Maximum gap near the Fermi level and maximum atomic spin moment of 13 point defects in crystals that contain oxygen, from LDA calculations in GPAW. Prior structure relaxation: PBE.

```
crystal     crystal structure                                                              defect  max. gap near the Fermi level (eV)  max. spin moment of an atom (μB)
SiO2                 P4_2/mnm  P-doped, −3.6% biaxial strain in the (001) plane, cell of 24 atoms                                1.53                              0.32
HfO2                   P2_1/c                                        Hf vacancy, cell of 23 atoms                                3.69                              0.50
ZrHf2TiO8                  Pm                                          Cl-doped, cell of 24 atoms                                3.04                              0.11
MgBe3O4                    Cm                          Be vacancy (site 1 of 3), cell of 31 atoms                                4.51                              0.31
SrTi2PbO6                Pmm2                                                             8.33% N                                1.29                              0.24
BPO4                      I-4                                          Sn-doped, cell of 30 atoms                                4.16                              0.10
LaTaO4                 P2_1/c                                        Ta vacancy, cell of 23 atoms                                2.45                              0.26
TiO2                 I4_1/amd                      25% N, +2.4% biaxial strain in the (001) plane                                0.90                              0.26
FeH4Cl2O2                C2/m                                         O vacancy, cell of 35 atoms                                1.02                              3.46
Zn2Al3InO8                 Cm                          Al vacancy (site 1 of 3), cell of 27 atoms                                1.91                              0.31
AlGaO3                    R32                                        Ga vacancy, cell of 39 atoms                                3.42                              0.28
MgZn2CdO4                  Pm                                          Au-doped, cell of 32 atoms                                0.50                              0.25
MgZnO2                    R3m                                          Ni-doped, cell of 28 atoms                                0.62                              1.50
```

Of all entries, the Be vacancy in MgBe3O4 has the largest maximum gap near the Fermi level and Au-doped MgZn2CdO4 the smallest maximum gap near the Fermi level, with 4.51 eV and 0.50 eV. Maximum atomic spin moment and maximum gap near the Fermi level show no clear relation in this table.